## The densities of crystals of space group P-3m1 that contain tin

This table gives calculated values of the densities for 11 crystals of space group P-3m1 that contain tin. The calculations were carried out with PBE in the unnamed code. While the other quantities were calculated, the mean atomic mass is obtained simply from the formula.

| crystal | mean atomic mass (u) | density (g/cm³) |
|---|---|---|
| Ba3ZrSn2O9 | 59.0 | 6.65 |
| HgSnPb4Te6 | 159.5 | 7.82 |
| Fe3Co4Ni2Sn3 | 73.1 | 8.99 |
| Ca3LaSn2 | 82.8 | 4.41 |
| Tl2SnF6 | 71.3 | 6.43 |
| Sn3Bi2 | 154.8 | 7.57 |
| Rb2SnF6 | 44.8 | 4.06 |
| Zn4HgSnS6 | 64.4 | 5.72 |
| PtSn3Te8 | 131.0 | 7.20 |
| SnPb2Se3 | 128.3 | 7.27 |
| MgCu2SnS4 | 49.8 | 3.55 |

Crystals with a higher density tend to have a higher mean atomic mass as well, although the relation is not strict. The comparison of Ba3ZrSn2O9 with Ca3LaSn2 runs against this pattern. Although Ba3ZrSn2O9 has a higher density (6.65 g/cm³ versus 4.41 g/cm³), its mean atomic mass of 59.0 u is lower than that of Ca3LaSn2 (82.8 u). Although its atoms are heavier, Ca3LaSn2 is the less dense of the two because they take up more room, with a volume per atom of 31.160 Å³ compared with 14.723 Å³ for Ba3ZrSn2O9. Fe3Co4Ni2Sn3 and PtSn3Te8 also do not follow the tendency. Of the two, Fe3Co4Ni2Sn3 has the higher density, 8.99 g/cm³ against 7.20 g/cm³. Its mean atomic mass, however, is lower, at 73.1 u against 131.0 u for PtSn3Te8. The lower density of PtSn3Te8 compared with Fe3Co4Ni2Sn3 comes from the space its atoms occupy. The volume per atom is 30.195 Å³ for PtSn3Te8 and 13.493 Å³ for Fe3Co4Ni2Sn3, which outweighs the heavier atoms of PtSn3Te8. The highest density in the table belongs to Fe3Co4Ni2Sn3 (8.99 g/cm³), while MgCu2SnS4 has the lowest (3.55 g/cm³).

It is common for PBE to give slightly larger volumes than measured, and therefore slightly lower densities.